### Crystals that contain silver: minimum direct gaps

The table lists the minimum direct gaps of 16 crystals that contain silver, calculated with HSE06@PBE in GPAW. Before the calculations, each structure was relaxed using PBE. The mean atomic mass was obtained from the formula and is not an output of the runs.

```
crystal              structure  minimum direct gap (eV)  mean atomic mass (u)
AlAgMo2O8                   P2                      2.8                 37.90
TaAgO3        cubic perovskite                      4.2                 67.36
Na3Tl2Ag3Se4                Cm                      1.7                 93.10
Rb5AgSe3                 P-62m                      1.8                 85.79
Na3Ag2Cl5                 C2/m                      4.3                 46.20
TlAg2AsO4                I-42m                      3.2                 69.88
AgSbSe2                   P3m1                      0.9                 96.89
Ag2GeS3                 Cmc2_1                      1.5                 64.09
SrAgHSe                 P4/nmm                      2.1                 68.87
AgBiSe2                   P3m1                      1.8                118.70
Cs3KAg2Sb2                  Pm                      1.6                112.14
Ba2AgSb                Heusler                      0.9                126.07
CsAgF2                    R-3m                      3.9                 69.69
Li7AgO4                  P-43m                      4.0                 18.37
TaNbAg2O6                 C2/c                      3.9                 58.56
AgNO3                     R-3c                      3.6                 33.97
```

The mean atomic mass and the minimum direct gap tend to move in opposite directions: a higher mean atomic mass usually comes with a smaller minimum direct gap. TaAgO3 and AlAgMo2O8 run counter to this tendency. The mean atomic mass of TaAgO3 (67.36 u) exceeds that of AlAgMo2O8 (37.90 u), whereas the minimum direct gap of TaAgO3 (4.2 eV) is larger than that of AlAgMo2O8 (2.8 eV). SrAgHSe and CsAgF2 have nearly the same mean atomic mass, 68.87 u and 69.69 u, but clearly different minimum direct gaps: 2.1 eV and 3.9 eV. The mean minimum direct gap is 1.1 eV among the 3 crystals that contain antimony and 3.0 eV among the rest.

The calculations do not tell us if every crystal here can be made. Some of them have not been made and exist only on paper.